For 10 films with (110) faces, we calculated the surface energy, density of states near the Fermi level and work function using PBEsol as implemented in Quantum ESPRESSO 7.5, and the results are collected here.

```
crystal       crystal structure    film  surface energy (J/m²)  DOS within 0.2 eV of the Fermi level (states/eV per atom)  work function (eV)
Rh(110)                     fcc  13.4 Å                  2.878                                                      1.510                 4.8
TiMo(110)             CsCl type  11.1 Å                  2.310                                                      1.358                 4.7
TaVWSi6(110)               I4mm   9.0 Å                  2.424                                                      0.725                 4.3
Li2AgPb(110)              F-43m   7.0 Å                  0.737                                                      0.438                 3.9
Si(110)                I4_1/amd  16.9 Å                  1.363                                                      0.436                 4.8
ScBi(110)             rock salt   8.4 Å                  1.017                                                      0.403                 4.1
TaC(110)            zinc blende  15.3 Å                  2.463                                                      0.364                 4.1
Ti4CN3(110)              P4/mmm   6.3 Å                  1.550                                                      0.337                 3.2
TiTaC2(110)              P4/mmm  10.9 Å                  1.828                                                      0.321                 3.8
BaGe5(110)                 Imma   4.2 Å                  0.495                                                      0.290                 4.1
```

Li2AgPb(110) and Si(110) have nearly the same density of states near the Fermi level (0.438 states/eV per atom and 0.436 states/eV per atom) but clearly different work functions (3.9 eV and 4.8 eV). As a general tendency, the work function is larger in crystals whose density of states near the Fermi level is higher.

TaVWSi6(110) and Si(110) go against this trend: TaVWSi6(110) has the higher density of states near the Fermi level of the two (0.725 states/eV per atom against 0.436 states/eV per atom), yet its work function is smaller (4.3 eV against 4.8 eV). For the 3 crystals that contain carbon, the work function averages 3.7 eV. The other crystals average 4.4 eV.